We calculated the minimum direct gap and effective electron mass of 9 crystals of space group C2 with PBEsol as implemented in VASP, and the values are collected in the table. The mean atomic mass was not calculated but followed directly from the formula of each crystal.

| crystal | minimum direct gap (eV) | mean atomic mass (u) | electron mass (mₑ) |
|---|---|---|---|
| LiIn5Te8 | 0.43 | 114 | 0.089 |
| Al3InCd2Se8 | 1.65 | 75 | 0.160 |
| K2GeSnO4 | 2.64 | 42 | 1.198 |
| SnSeS | 0.41 | 77 | 0.333 |
| MgAl2Se2S2 | 2.90 | 43 | 0.496 |
| Al2Cu2SeS3 | 1.51 | 45 | 0.196 |
| Te8O | 0.62 | 115 | 0.166 |
| ZnGa2Te2Se2 | 0.93 | 88 | 0.192 |
| Ge2CO6 | 3.76 | 28 | 0.516 |

With 1.198 mₑ, K2GeSnO4 showed the largest effective electron mass of all entries. At the other end, the effective electron mass of LiIn5Te8 was 0.089 mₑ. On the whole, the effective electron mass and the mean atomic mass moved in opposite directions: crystals whose effective electron mass was larger mostly had a lower mean atomic mass. For ZnGa2Te2Se2 and Al3InCd2Se8, the relation was reversed: ZnGa2Te2Se2 had the larger effective electron mass (0.192 mₑ, compared with 0.160 mₑ), yet its mean atomic mass (88 u) was higher than that of Al3InCd2Se8 (75 u). A mean effective electron mass of 0.627 mₑ was found for the 3 crystals that contain oxygen, against 0.244 mₑ for the others.